**Calculated band gaps of crystals of space group P6_3mc**

Below are 9 crystals of space group P6_3mc with their band gaps. The values come from calculations with rVV10, run in VASP. All calculations start from structures relaxed with PBE. The mean atomic mass needs no calculation. The formula alone fixes it.

| crystal | band gap (eV) | mean atomic mass (u) |
|---|---|---|
| SnC | 0.604 | 65.36 |
| HfSiC2 | 1.088 | 57.65 |
| GeC | 2.142 | 42.32 |
| MoSiC2 | 0.000 | 37.01 |
| NaGeN | 1.442 | 36.54 |
| NbSiC2 | 0.000 | 36.25 |
| ZrSiC2 | 0.727 | 35.83 |
| TiSiC2 | 1.028 | 24.99 |
| SiC | 2.221 | 20.05 |

Along SiC 2.221 eV, GeC 2.142 eV, SnC 0.604 eV, one element is replaced by the next one down its group. The band gap goes down each time. No clear link between band gap and mean atomic mass appears in these data.